### Calculated band gap, ionisation energy and electron affinity for films with (11-20) faces

Below are the band gap, ionisation energy and electron affinity of 9 films with (11-20) faces, all calculated with HISS in the unnamed plane-wave code. Before these calculations, I relaxed the structures with PBEsol.

<table>
<tr><th>crystal</th><th>crystal structure</th><th>film</th><th>band gap (eV)</th><th>ionisation energy (eV)</th><th>electron affinity (eV)</th></tr>
<tr><td>LaGdO3(11-20)</td><td>–</td><td>7 Å, La at the surface</td><td>4.2</td><td>4.962</td><td>0.809</td></tr>
<tr><td>Gd2O3(11-20)</td><td>P-3m1</td><td>5.6 Å</td><td>3.6</td><td>4.838</td><td>1.222</td></tr>
<tr><td>GdScO3(11-20)</td><td>–</td><td>7 Å, Sc at the surface</td><td>4.8</td><td>6.502</td><td>1.687</td></tr>
<tr><td>GeSn4Te5(11-20)</td><td>R-3m</td><td>4.4 Å</td><td>1.1</td><td>4.792</td><td>3.688</td></tr>
<tr><td>Ag6TeO6(11-20)</td><td>R-3</td><td>10.3 Å</td><td>2.0</td><td>6.093</td><td>4.103</td></tr>
<tr><td>GdGaO3(11-20)</td><td>–</td><td>7 Å, Ga at the surface</td><td>3.9</td><td>8.060</td><td>4.152</td></tr>
<tr><td>PbTe(11-20)</td><td>–</td><td>11 Å, Pb at the surface</td><td>0.2</td><td>4.539</td><td>4.304</td></tr>
<tr><td>Ge2Pb3Te5(11-20)</td><td>–</td><td>11 Å, Ge at the surface</td><td>0.4</td><td>4.927</td><td>4.487</td></tr>
<tr><td>Hg2Pb3Te5(11-20)</td><td>–</td><td>11 Å, Hg at the surface</td><td>0.8</td><td>5.282</td><td>4.518</td></tr>
</table>

Looking at electron affinity, Hg2Pb3Te5(11-20) comes out highest at 4.518 eV and LaGdO3(11-20) lowest at 0.809 eV. On the whole, the electron affinity falls as the band gap rises in this table. Against this, GdGaO3(11-20) has a larger band gap than GeSn4Te5(11-20) (3.9 eV against 1.1 eV), while its electron affinity is larger: 4.152 eV against 3.688 eV. A mean electron affinity of 4.220 eV holds for the 5 crystals that contain tellurium, compared with 1.968 eV for the others.